This screening covered 9 crystals that contain antimony. Their density, volume per atom and formation energy were computed with PBEsol in VASP and are collected in the table.

```
crystal             density (g/cm³)  volume per atom (Å³)  formation energy (eV/atom)
Sn2Sb2Te5 (P-1)               6.359                  32.5                      -0.154
Al3In3Sb4P2 (P3m1)            4.692                  28.7                      -0.139
Al2GaInSbAs5 (Cm)             4.866                  25.1                      -0.155
WSbO4 (I4_1/a)                8.067                  12.7                      -1.602
Mg6SbAs3 (R-3m)               3.325                  24.6                      -0.388
GaIn2BSb4 (Pm)                5.870                  28.2                       0.135
Ga3SbAs2 (C222_1)             5.425                  24.5                      -0.233
Ga2In4Sb3P3 (C2)              5.307                  27.6                      -0.141
InSbTe2 (I4/mcm)              6.807                  30.0                      -0.004
```

In this set, a higher formation energy generally comes with a larger volume per atom, although the relation is not strict. GaIn2BSb4 goes against the trend when set beside Sn2Sb2Te5. Its formation energy is higher, 0.135 eV/atom against -0.154 eV/atom, while its volume per atom is smaller, 28.2 Å³ against 32.5 Å³. WSbO4 and Sn2Sb2Te5 mark the lower and upper limits of the volume per atom, with 12.7 Å³ and 32.5 Å³ respectively.